The table below lists the maximum gap near the Fermi level and maximum atomic spin moment of 7 point defects in crystals that contain iodine, as calculated with PBE+D3(BJ) in CP2K 2026.2.

```
crystal    crystal structure                                               defect  max. gap near the Fermi level (eV)  max. spin moment of an atom (μB)
PbI2                  P6_3mc           Pb vacancy (site 1 of 2), cell of 35 atoms                               2.083                              0.01
SnPb2I6                P-3m1                           Te-doped, cell of 36 atoms                               1.754                              0.47
LiAgAu2I8                P-1  I vacancy (next to 1 Au and 2 Li), cell of 23 atoms                               1.739                              0.31
ZnI2O6                    P3            I vacancy (site 2 of 2), cell of 26 atoms                               1.443                              0.11
Pb2I3Cl                 P3m1            I vacancy (site 4 of 6), cell of 35 atoms                               1.059                              0.32
CdHgI2Br2              P-4m2                           Se-doped, cell of 24 atoms                               0.736                              0.85
PI3                      R-3                          I vacancy, cell of 31 atoms                               0.684                              0.73
```

At the extremes of the table are the Pb vacancy in PbI2, whose maximum gap near the Fermi level of 2.083 eV is the largest maximum gap near the Fermi level listed, and the I vacancy in PI3, whose maximum gap near the Fermi level of 0.684 eV is the smallest maximum gap near the Fermi level. The maximum gap near the Fermi level and the maximum atomic spin moment move in opposite directions in most cases, though not in every pair of crystals. Te-doped SnPb2I6 departs from this tendency. Its maximum gap near the Fermi level is larger than that of the I vacancy in ZnI2O6 (1.754 eV against 1.443 eV), yet its maximum atomic spin moment is larger (0.47 μB against 0.11 μB). The 3 crystals that contain lead have a mean maximum gap near the Fermi level of 1.632 eV, compared with 1.151 eV for the remainder.